### Crystals that contain germanium: calculated band gaps

For 9 crystals that contain germanium we calculated the band gaps with PBE0@PBE, using GPAW, and the results are collected in the table below. All structures were relaxed with PBEsol before these calculations. The mean atomic mass is not a result of the calculations but follows directly from the formula.

| crystal | mean atomic mass (u) | band gap (eV) |
|---|---|---|
| Zr2SiGeO8 (Pm) | 34.26 | 5.04 |
| Na4GeO4 (P-1) | 25.40 | 5.37 |
| GeSnO4 (Pnc2) | 42.56 | 3.85 |
| MgZnGe2O6 (R3) | 33.09 | 5.64 |
| SiGe (I-4m2) | 50.36 | 1.59 |
| Si3GeO8 (C2/m) | 23.74 | 6.78 |
| ZrSiGe2O8 (P2/m) | 32.71 | 4.29 |
| Si15Ge (Amm2) | 30.87 | 1.69 |
| Si3GeO8 (Pmmm) | 23.74 | 6.74 |

On the whole, crystals with a larger band gap tend to have a lower mean atomic mass, although the trend is not without exceptions. Zr2SiGeO8 and Si15Ge run against this tendency. Although the band gap of Zr2SiGeO8 is larger, 5.04 eV as against 1.69 eV, its mean atomic mass (34.26 u) is higher than that of Si15Ge (30.87 u).